**Films with (10-11) faces compared by mean nearest-neighbour distance and surface energy**

The table below lists the mean nearest-neighbour distance and surface energy of 16 films with (10-11) faces, as calculated with PBEsol in GPAW.

```
crystal          crystal structure    film  mean nearest-neighbour distance (Å)  surface energy (J/m²)
Y(10-11)                       hcp   8.2 Å                                 3.40                  1.089
Ba2P(10-11)                   R-3m  11.7 Å                                 3.08                  0.390
BaCd2Sb2(10-11)              P-3m1   3.7 Å                                 2.92                  0.401
CaCd2Sb2(10-11)              P-3m1   7.1 Å                                 2.84                  0.557
Te(10-11)                   P3_121  14.8 Å                                 2.81                  0.617
BaGe3(10-11)              P6_3/mmc   3.8 Å                                 2.72                  0.562
BaSi2(10-11)             CdI2 type  11.6 Å                                 2.69                  0.566
Re(10-11)                      hcp  10.5 Å                                 2.65                  3.728
Ba2N(10-11)                   R-3m  10.1 Å                                 2.63                  0.297
As3P(10-11)                   R-3m   5.4 Å                                 2.37                  0.304
Al2S3(10-11)                  R-3c   7.5 Å                                 2.35                  0.257
GeP3(10-11)                   R-3m  15.4 Å                                 2.29                  0.568
La2O3(10-11)                 P-3m1  11.8 Å                                 2.28                  1.252
Y2TeO6(10-11)                  R-3   9.8 Å                                 1.97                  0.766
AlB2(10-11)                 P6/mmm  18.3 Å                                 1.92                  1.730
TiO2(10-11)                 P3_221   7.8 Å                                 1.81                  0.270
```

The surface energy is highest for Re(10-11), at 3.728 J/m², and lowest for Al2S3(10-11), at 0.257 J/m². Within this set of crystals, the surface energy does not appear to depend on the mean nearest-neighbour distance in any systematic way. Although the mean nearest-neighbour distance of BaSi2(10-11) (2.69 Å) is close to that of Re(10-11) (2.65 Å), their surface energy differs markedly: 0.566 J/m² against 3.728 J/m².